### Computed lattice parameter b, Fermi velocity and lattice parameter c of selected crystals of space group P2/m that contain molybdenum

Values of lattice parameter b, Fermi velocity and lattice parameter c were computed with r2SCAN in VASP for 7 crystals of space group P2/m that contain molybdenum. They are listed below.

| crystal | b (Å) | mean Fermi velocity (×10⁵ m/s) | c (Å) |
|---|---|---|---|
| HfTiMo2 | 4.347 | 4.2 | 5.4482 |
| AlWMo2 | 4.398 | 4.4 | 5.3131 |
| WMo3 | 4.474 | 7.6 | 5.2336 |
| TaWMo2 | 4.490 | 7.7 | 5.2978 |
| TaW2Mo | 4.514 | 7.9 | 5.2685 |
| NbW2Mo | 4.535 | 7.8 | 5.2870 |
| Nb2WMo | 4.544 | 6.4 | 5.3487 |

A higher Fermi velocity usually goes together with a smaller lattice parameter c in this table. One exception is NbW2Mo. Its Fermi velocity is higher than that of WMo3 (7.8 ×10⁵ m/s against 7.6 ×10⁵ m/s), but its lattice parameter c, 5.2870 Å, is larger than that of WMo3, 5.2336 Å. TaW2Mo has the highest Fermi velocity (7.9 ×10⁵ m/s) and HfTiMo2 the lowest (4.2 ×10⁵ m/s).